# Screening of films with (001) faces that contain oxygen by ionisation energy, minimum direct gap and electron affinity

Here are 6 films with (001) faces that contain oxygen with their ionisation energy, minimum direct gap and electron affinity. Every value was computed with vdW-DF-cx, and the runs were done in SIESTA. Structural relaxation was done in a separate step with PBEsol, ahead of these calculations.

| crystal | crystal structure | film | ionisation energy (eV) | minimum direct gap (eV) | electron affinity (eV) |
|---|---|---|---|---|---|
| Ba2ZrO4(001) | I4/mmm | 13.4 Å | 3.3 | 3.09 | 0.4 |
| ZrTiO4(001) | P2_1 | 5.1 Å | 4.4 | 2.86 | 1.7 |
| La2O3(001) | P-3m1 | 6.0 Å | 5.5 | 4.16 | 1.4 |
| Al4GeO8(001) | C2/m | 22.7 Å | 6.7 | 1.98 | 4.7 |
| HfO2(001) | Pbca | 15.1 Å | 7.1 | 3.42 | 3.8 |
| ZrGeO4(001) | I4_1/a | 10.5 Å | 7.4 | 3.87 | 3.6 |

Crystals with a higher ionisation energy mostly have a larger electron affinity as well, though the trend is not strict. Compare ZrGeO4(001) with Al4GeO8(001): the ionisation energy is higher for ZrGeO4(001) (7.4 eV against 6.7 eV), while the electron affinity is smaller (3.6 eV against 4.7 eV).

Averaged over the 3 crystals that contain zirconium, the ionisation energy is 5.0 eV. For the others it is 6.4 eV. The highest ionisation energy belongs to ZrGeO4(001) and the lowest ionisation energy to Ba2ZrO4(001), with 7.4 eV and 3.3 eV respectively.